**Point defects in crystals that contain indium: density of states near the Fermi level and distance to the site's neighbours**

For 9 point defects in crystals that contain indium, the density of states near the Fermi level and distance to the site's neighbours were calculated with PBE in VASP and are given below.

```
crystal     crystal structure                      defect  DOS within 0.4 eV of the Fermi level (states/eV per atom)  mean distance to neighbours (Å)
In                   P6_3/mmc                    6.25% Sn                                                       0.46                             3.38
AlInSbAs                  R3m                      25% Se                                                       0.42                             2.85
GaInTe2                  R-3m                    12.5% As                                                       0.37                             2.86
LuInCu2               Heusler                    6.25% Ag                                                       0.36                             2.91
InAg3                    C2/m                      25% Pb                                                       0.30                             3.18
GaInSbAs                 P3m1                    11.1% Sn                                                       0.16                             2.73
GaInSbP                   R3m  Zn-doped, cell of 28 atoms                                                       0.16                             2.57
AlIn2Sb2As               P3m1  Sn-doped, cell of 24 atoms                                                       0.13                             2.82
InN                 rock salt                     6.25% O                                                       0.05                             2.41
```

In with 6.25% Sn has the highest density of states near the Fermi level in the table (0.46 states/eV per atom), and InN with 6.25% O has the lowest density of states near the Fermi level (0.05 states/eV per atom). Crystals with a higher density of states near the Fermi level tend to have a larger distance to the site's neighbours as well. Compare AlInSbAs with 25% Se and InAg3 with 25% Pb: density of states near the Fermi level 0.42 states/eV per atom and 0.30 states/eV per atom, distance to the site's neighbours 2.85 Å and 3.18 Å. Despite the higher density of states near the Fermi level, AlInSbAs with 25% Se has the smaller distance to the site's neighbours.